Crystals that contain hafnium: densities of states near the Fermi level

Calculations with r2SCAN+SOC in the unnamed code give the densities of states near the Fermi level of the 8 crystals that contain hafnium shown in the table. Before the calculations, each structure was relaxed using r2SCAN. Note on the columns: the mean atomic mass is obtained from the formula, not from the calculations.

| crystal | DOS within 0.2 eV of the Fermi level (states/eV per atom) | mean atomic mass (u) |
|---|---|---|
| Hf2SiC (Pmmn) | 0.218 | 99 |
| HfTiWC2 (R3m) | 0.229 | 87 |
| HfTiNbN3 (I4mm) | 0.317 | 60 |
| Hf2AlN (P6_3/mmc) | 0.330 | 99 |
| ZrHfTiN3 (Imm2) | 0.386 | 60 |
| HfNbVN3 (I4mm) | 0.516 | 61 |
| HfNbC (R3m) | 0.624 | 94 |
| Hf3Bi (P6_3/mmc) | 1.179 | 186 |

Plotting the density of states near the Fermi level against the mean atomic mass for these entries gives no recognizable trend.